Calculated gap between filled and empty levels and maximum atomic spin moment in point defects in crystals that contain strontium

Each row holds one of 8 point defects in crystals that contain strontium. The columns give gap between filled and empty levels and maximum atomic spin moment. The values come from calculations with r2SCAN in VASP.

```
crystal    crystal structure                      defect  gap between filled and empty levels (eV)  max. spin moment of an atom (μB)
SrCl2               fluorite                    12.5% Se                                       0.0                              0.47
SrAlGaS4              P4/nbm  Hg-doped, cell of 28 atoms                                       0.0                              0.12
SrO                rock salt  As-doped, cell of 32 atoms                                       0.0                              0.33
SrTiO3                I4/mcm  As-doped, cell of 40 atoms                                       0.0                              0.37
SrSnO3                  Imma                     4.17% P                                       0.8                              0.35
SrWO4                 I4_1/a   N-doped, cell of 24 atoms                                       1.2                              0.53
SrO2                    Cmcm  La-doped, cell of 36 atoms                                       1.6                              0.43
Sr2NiTeO6               I4/m  Ca-doped, cell of 50 atoms                                       1.8                              1.69
```

Crystals with a larger gap between filled and empty levels mostly have a larger maximum atomic spin moment as well. The rule has exceptions. Compare SrSnO3 with 4.17% P with SrCl2 with 12.5% Se. The gap between filled and empty levels of SrSnO3 with 4.17% P is larger: 0.8 eV against 0.0 eV. The maximum atomic spin moment of SrSnO3 with 4.17% P is smaller: 0.35 μB against 0.47 μB.